The table below lists the phonon-limited resistivity at 300 K and lattice parameter c of 9 crystals of space group P-3m1, all calculated with r2SCAN in the unnamed code.

| crystal | resistivity from phonons at 300 K (μΩ cm) | c (Å) |
|---|---|---|
| Zr3CN2 | 16 | 8.01 |
| Hf3CN2 | 14 | 7.90 |
| Sc2ZrN3 | 18 | 7.84 |
| Sc2HfN3 | 13 | 7.81 |
| Sc2TiN3 | 24 | 7.65 |
| Ti3CN2 | 17 | 7.39 |
| Ti3Cu2Mo | 44 | 5.33 |
| Ti3MoGe2 | 65 | 5.31 |
| Ti3MoSi2 | 54 | 5.24 |

The phonon-limited resistivity at 300 K is highest for Ti3MoGe2, at 65 μΩ cm, and lowest for Sc2HfN3, at 13 μΩ cm. There is a general tendency for the phonon-limited resistivity at 300 K to be lower in crystals whose lattice parameter c is larger. Zr3CN2 and Sc2HfN3 go against this: Zr3CN2 has the larger lattice parameter c of the two (8.01 Å against 7.81 Å), yet its phonon-limited resistivity at 300 K is higher (16 μΩ cm against 13 μΩ cm). For the 3 crystals that contain molybdenum, the mean phonon-limited resistivity at 300 K comes to 54 μΩ cm, and for the others to 17 μΩ cm.